Calculated effective hole mass, minimum direct gap and effective electron mass for crystals of space group P4mm that contain oxygen

Values of effective hole mass, minimum direct gap and effective electron mass for 9 crystals of space group P4mm that contain oxygen are given below. They were computed with SIESTA using LDA. Before the property calculations, each structure was relaxed with PBE+D3(BJ). The mean atomic mass is not a calculated result. It follows from the chemical formula.

```
crystal	hole mass (mₑ)	minimum direct gap (eV)	electron mass (mₑ)	mean atomic mass (u)
TiBeBi2O6	0.6	2.2	0.3	57.08
MgZnSn2O4	0.7	1.5	0.4	48.89
KYTaBiO6	1.1	1.5	0.4	61.39
MgSn3O4	1.0	1.8	0.4	55.55
ZnCdSn2O4	0.7	1.3	0.5	59.90
ZnSn3O4	1.1	1.6	0.5	60.69
TiHgBi2O6	1.0	2.1	0.6	76.24
AgSbO2	0.6	0.9	0.7	65.41
CdSn3O4	1.0	1.2	0.9	66.57
```

Of all entries, CdSn3O4 has the largest effective electron mass, at 0.9 mₑ, and TiBeBi2O6 the smallest, at 0.3 mₑ. In most cases, the higher the mean atomic mass, the larger the effective electron mass. TiBeBi2O6 and MgZnSn2O4 do not follow this tendency. The mean atomic mass of TiBeBi2O6 is higher (57.08 u vs. 48.89 u), yet its effective electron mass is smaller than that of MgZnSn2O4 (0.3 mₑ vs. 0.4 mₑ).